### Calculated effective hole mass, density, band gap and mean nearest-neighbour distance of crystals of space group Cm that contain nitrogen

The following table gathers calculated effective hole mass, density, band gap and mean nearest-neighbour distance for 7 crystals of space group Cm that contain nitrogen. The calculations were performed in VASP at the rev-vdW-DF2 level.

| crystal | hole mass (mₑ) | density (g/cm³) | band gap (eV) | mean nearest-neighbour distance (Å) |
|---|---|---|---|---|
| GaB4As2N3 | 0.471 | 3.754 | 0.55 | 1.602 |
| GaB3AsN3 | 0.387 | 3.745 | 0.31 | 1.571 |
| AlB4As2N3 | 0.447 | 3.286 | 0.51 | 1.598 |
| B5SbN6 | 1.250 | 3.166 | 2.77 | 1.507 |
| AlB3P2N2 | 0.451 | 3.059 | 0.84 | 1.750 |
| ScB5N6 | 2.041 | 3.052 | 3.01 | 1.510 |
| B3PN2 | 0.405 | 2.621 | 0.81 | 1.547 |

No crystal in the table exceeds ScB5N6 in band gap (3.01 eV), and none falls below GaB3AsN3 (0.31 eV). In most cases, the crystal with the larger effective hole mass of a given pair is also the one with the larger band gap.

Compare GaB4As2N3 with AlB3P2N2. With 0.471 mₑ against 0.451 mₑ, GaB4As2N3 has a larger effective hole mass, yet its band gap of 0.55 eV is smaller than the 0.84 eV of AlB3P2N2. Those crystals that contain arsenic, 3 in number, average 0.46 eV in band gap, whereas the rest average 1.86 eV.